Density, transverse speed of sound and lattice parameter a of crystals of space group I4mm that contain carbon

Below are calculated density, transverse speed of sound and lattice parameter a for 8 crystals of space group I4mm that contain carbon. Method: PET-OMat-S, program: UPET 0.3.1.

<table>
<tr><th>crystal</th><th>density (g/cm³)</th><th>transverse speed of sound (km/s)</th><th>a (Å)</th></tr>
<tr><td>Zr3Hf2CN4</td><td>9.56</td><td>3.884</td><td>3.2490</td></tr>
<tr><td>Zr2NbCN2</td><td>7.25</td><td>4.471</td><td>3.2432</td></tr>
<tr><td>Hf2NbCN2</td><td>11.55</td><td>3.585</td><td>3.2127</td></tr>
<tr><td>TaNbWC3</td><td>12.36</td><td>3.700</td><td>3.1477</td></tr>
<tr><td>Ta2NbSiC2</td><td>9.90</td><td>2.916</td><td>3.1046</td></tr>
<tr><td>Ti2NbC2N</td><td>5.98</td><td>5.272</td><td>3.0983</td></tr>
<tr><td>Ti2NbCN2</td><td>6.11</td><td>5.135</td><td>3.0704</td></tr>
<tr><td>Ti2MoCN2</td><td>6.41</td><td>4.741</td><td>3.0331</td></tr>
</table>

Crystals with a higher transverse speed of sound mostly have a lower density, though not in every case. This does not hold for TaNbWC3 and Ta2NbSiC2, though: the transverse speed of sound of TaNbWC3 is higher (3.700 km/s compared with 2.916 km/s), yet its density is higher than that of Ta2NbSiC2 (12.36 g/cm³ compared with 9.90 g/cm³). The highest transverse speed of sound belongs to Ti2NbC2N (5.272 km/s), the lowest to Ta2NbSiC2 (2.916 km/s). Here one element moves down its group (Ti2NbCN2 5.135 km/s, Zr2NbCN2 4.471 km/s, Hf2NbCN2 3.585 km/s), and the transverse speed of sound keeps falling.